We calculate the mean nearest-neighbour distances of 9 crystals of space group P-6m2 with PET-OMAD-S+D3(BJ), using UPET, and collect the results in the table below. Unlike the other columns, the mean atomic mass comes from the chemical formula, not from a calculation.

```
crystal   mean atomic mass (u)  mean nearest-neighbour distance (Å)
Al2SeS                    41.2                                2.368
YBe2N2Cl                  28.4                                1.974
NaNbSeS                   56.7                                2.580
AlB5N6                    13.8                                1.525
InAlN2                    42.5                                2.047
WMoSe2S2                  83.6                                2.446
WMo3O8                    50.0                                2.019
AlB5As6                   44.2                                2.030
AlB5P6                    22.2                                1.936
```

As the mean nearest-neighbour distance rises, the mean atomic mass tends to rise too. The tendency breaks for Al2SeS and WMo3O8. With 2.368 Å against 2.019 Å, the mean nearest-neighbour distance of Al2SeS is larger, yet its mean atomic mass (41.2 u) is lower than that of WMo3O8 (50.0 u). NaNbSeS has the largest mean nearest-neighbour distance in the table, 2.580 Å, and AlB5N6 has the smallest, 1.525 Å.